**Crystals of space group R-3m: mean nearest-neighbour distance and maximum zone-centre phonon frequency without LO shift**

Each row gives one of 6 crystals of space group R-3m. The columns hold the mean nearest-neighbour distance and maximum zone-centre phonon frequency without LO shift, as calculated with PBE+D4 in VASP.

| crystal | mean nearest-neighbour distance (Å) | max. phonon at Γ, no LO shift (cm⁻¹) |
|---|---|---|
| NaHF2 | 1.44 | 1583 |
| AgHF2 | 1.48 | 1462 |
| MgI2 | 2.91 | 266 |
| Bi2Se3 | 2.90 | 181 |
| Sb2Te3 | 3.03 | 167 |
| Bi2Te3 | 3.10 | 142 |

Bi2Te3 has the largest mean nearest-neighbour distance in the table, at 3.10 Å. NaHF2 has the smallest, at 1.44 Å. A larger mean nearest-neighbour distance usually goes with a lower maximum zone-centre phonon frequency without LO shift here. This is a tendency, not a strict rule. MgI2 has a larger mean nearest-neighbour distance than Bi2Se3, at 2.91 Å against 2.90 Å. Yet its maximum zone-centre phonon frequency without LO shift is higher, at 266 cm⁻¹ against 181 cm⁻¹.